**Computed band gaps of some crystals that contain boron**

Using GPAW 26.7.0, the band gaps of 17 crystals that contain boron were calculated with HSE06@PBE. The results are set out in the table below. The crystal structures had been relaxed beforehand with another method, PBE. The mean atomic mass is not a result of the calculations. It follows directly from the chemical formula.

| crystal | mean atomic mass (u) | band gap (eV) |
|---|---|---|
| LiPbBO4 (I-4) | 41.28 | 2.7 |
| BC2N (Pmm2) | 12.21 | 2.8 |
| AlB5N6 (P3m1) | 13.76 | 4.7 |
| Ga2BAs3 (Imm2) | 62.50 | 1.1 |
| BSb (zinc blende) | 66.28 | 1.3 |
| Sr2ZnB2O6 (C2/m) | 32.57 | 5.6 |
| AlBO3 (R-3c) | 17.16 | 7.9 |
| SrCaLi8B4O12 (P2/m) | 16.09 | 6.3 |
| AlGaBP3 (P3m1) | 33.41 | 1.4 |
| KInBP2HO9 (P-1) | 24.78 | 6.0 |
| AlGa3B2P6 (Cm) | 36.97 | 1.6 |
| AlIn2BO6 (R32) | 36.34 | 3.7 |
| Al4GaInB2P8 (Pm) | 35.12 | 1.4 |
| BSbO3 (P2_1/m) | 36.11 | 4.8 |
| AlB2N3 (Imm2) | 15.10 | 4.4 |
| AlBSbP (R3m) | 47.63 | 1.3 |
| AlIn3B2P6 (Cm) | 48.24 | 1.1 |

The mean band gap is 5.3 eV for the 7 crystals that contain oxygen and 2.1 eV for the rest of the table. As a rule, though not always, the crystals whose mean atomic mass is higher are those whose band gap is smaller. Compare Sr2ZnB2O6 with BC2N. The mean atomic mass of Sr2ZnB2O6 is 32.57 u, that of BC2N 12.21 u, and yet the band gap of Sr2ZnB2O6 (5.6 eV) is larger than that of BC2N (2.8 eV). A similar departure is seen with AlBO3 and AlB5N6. The mean atomic mass of AlBO3 is higher than that of AlB5N6, 17.16 u against 13.76 u, but its band gap, 7.9 eV, is larger than that of AlB5N6, which is 4.7 eV.